### Crystals of space group I4/mmm: formation energy and mean nearest-neighbour distance

The table below lists the formation energy and mean nearest-neighbour distance of 8 crystals of space group I4/mmm, calculated with MACE-MPA-0 in MACE 0.3.16. Unlike the other columns, the mean atomic mass is not obtained from the calculations but from the composition.

```
crystal	mean atomic mass (u)	formation energy (eV/atom)	mean nearest-neighbour distance (Å)
Cu3Pd5	90.3	-0.08	2.7160
MoGe2	80.4	-0.15	2.7135
BaSi4	49.9	-0.11	2.6928
KFe2As2	60.1	-0.29	2.5505
Sc5MnAl2C2	35.8	-0.50	2.3447
Mg2InPO2	37.7	-1.62	2.1982
HfTi2O6	41.1	-3.16	2.1159
Pd2BC2	49.5	0.77	1.6987
```

The largest mean nearest-neighbour distance in the table belongs to Cu3Pd5, at 2.7160 Å. The smallest belongs to Pd2BC2, at 1.6987 Å. A larger mean nearest-neighbour distance generally goes together with a higher mean atomic mass in this table. The tendency does not hold for Sc5MnAl2C2 and Pd2BC2. Although the mean nearest-neighbour distance of Sc5MnAl2C2 is larger (2.3447 Å, compared with 1.6987 Å), its mean atomic mass of 35.8 u is lower than the 49.5 u of Pd2BC2. With values of 2.7160 Å and 2.6928 Å, Cu3Pd5 and BaSi4 hardly differ in mean nearest-neighbour distance. Their mean atomic mass, however, is 90.3 u and 49.9 u respectively.